Collected below are the net spin moments per atom of 9 crystals of three elements, obtained from PBEsol calculations carried out with Quantum ESPRESSO 7.5. Only the mean atomic mass is independent of the calculations. It is obtained from the formula of each crystal.

| crystal | mean atomic mass (u) | net moment per atom (μB) |
|---|---|---|
| NiCuRh (P3m1) | 75 | 0.37 |
| CrCuS2 (R3m) | 45 | 0.75 |
| CdCoO2 (R-3m) | 51 | 0.76 |
| Co4SiGe (Pmc2_1) | 56 | 0.21 |
| ZnCr2O4 (spinel) | 33 | 0.86 |
| CaMnF4 (I4/mcm) | 29 | 0.83 |
| CaMn4O8 (R-3m) | 30 | 0.77 |
| Y6CoBr10 (P-1) | 82 | 0.06 |
| NbCrTe4 (Cmmm) | 109 | 0.42 |

A higher mean atomic mass generally goes along with a smaller net spin moment per atom in this table. A comparison of NbCrTe4 with Co4SiGe runs the other way. With 109 u against 56 u, the mean atomic mass of NbCrTe4 is higher, while its net spin moment per atom, 0.42 μB against 0.21 μB, is larger. The largest net spin moment per atom in the table, 0.86 μB, belongs to ZnCr2O4, whereas Y6CoBr10 has the smallest, 0.06 μB.